## Calculated formation energy and volume per atom for crystals of space group P-3m1

Using SevenNet at the SevenNet-l3i5 level, we calculated the formation energy and volume per atom of 8 crystals of space group P-3m1. The values are listed below.

```
crystal,formation energy (eV/atom),volume per atom (Å³)
Co3Ni2Ru,0.0337,11.4
Cu5Pt,-0.0231,12.8
TiCrSb2,-0.2379,20.8
Zn3Te2Se,-0.2496,22.5
CoIr2Si6,-0.4982,14.6
Sr3Zr2NbO9,-3.0243,14.4
Ba3ZrTi2O9,-3.1320,13.8
Sr3HfTi2O9,-3.2110,12.9
```

Zn3Te2Se has the largest volume per atom in the table, at 22.5 Å³, whereas the smallest volume per atom belongs to Co3Ni2Ru, at 11.4 Å³. No clear trend links the volume per atom to the formation energy in these results. Compare CoIr2Si6 and Sr3Zr2NbO9. Their volumes per atom are close, 14.6 Å³ and 14.4 Å³, yet their formation energies are not: -0.4982 eV/atom for CoIr2Si6 against -3.0243 eV/atom for Sr3Zr2NbO9.